Collected here are 12 crystals that contain tin together with their density and volume per atom, as calculated in UPET with PET-OMat-S. Unlike the other columns, the mean atomic mass is not calculated but taken from the chemical formula.

| crystal | structure | density (g/cm³) | volume per atom (Å³) | mean atomic mass (u) |
|---|---|---|---|---|
| SiGe2Sn3N8 | Pm | 5.258 | 14.472 | 45.8 |
| SiGe5Sn2 | R3m | 4.921 | 26.518 | 78.6 |
| SnO2 | P3_121 | 4.633 | 18.003 | 50.2 |
| In3Ag4Sn | Pmm2 | 8.428 | 22.034 | 111.8 |
| SnPbBiSb | R3m | 7.421 | 36.731 | 164.2 |
| GeSnO2 | Imma | 5.486 | 16.900 | 55.8 |
| MgCu4Sn | F-43m | 7.483 | 14.690 | 66.2 |
| NdPtSn | P-62m | 10.873 | 23.316 | 152.7 |
| SnPbCl4 | R-3m | 4.503 | 28.745 | 78.0 |
| Cs2SnI6 | Fm-3m | 4.339 | 48.728 | 127.3 |
| Si2GeSnC4 | Pm | 4.970 | 12.343 | 36.9 |
| Ge2Sn | P3m1 | 5.207 | 28.060 | 88.0 |

The mean atomic mass and the volume per atom largely go together: a higher mean atomic mass usually comes with a larger volume per atom. One exception is In3Ag4Sn, which has a higher mean atomic mass than SnPbCl4 (111.8 u against 78.0 u) but a smaller volume per atom (22.034 Å³ against 28.745 Å³). The comparison of MgCu4Sn and SnO2 gives one more exception, because MgCu4Sn has the higher mean atomic mass (66.2 u against 50.2 u) and still a volume per atom that is smaller, namely 14.690 Å³ for MgCu4Sn compared with 18.003 Å³ for SnO2.